The table below lists the band gaps of 7 crystals of space group R3m that contain iodine, calculated with HSE06 in VASP. The structures themselves were relaxed with PBE+D3(BJ), not with the method used for the values. You can get the mean atomic mass from the formula alone, without any calculation of the crystal.

```
crystal,mean atomic mass (u),band gap (eV)
NiICl,73.7,2.03
Be2PI,44.0,1.90
Mg2AsI,62.6,1.52
Zn2AsI,83.1,1.18
LaYGeI2,110.8,0.64
Cd2AsI,106.7,0.55
Hg2AsI,150.8,0.00
```

NiICl has the largest band gap, 2.03 eV, and Hg2AsI the smallest, 0.00 eV. As a rule, the higher the mean atomic mass, the smaller the band gap, though not without exceptions. One pair that goes against it is NiICl (mean atomic mass 73.7 u, band gap 2.03 eV) and Be2PI (mean atomic mass 44.0 u, band gap 1.90 eV). NiICl has the higher mean atomic mass, yet its band gap is larger. A series in which one element moves down its group shows the band gap decreasing at every step: Zn2AsI 1.18 eV, Cd2AsI 0.55 eV, Hg2AsI 0.00 eV.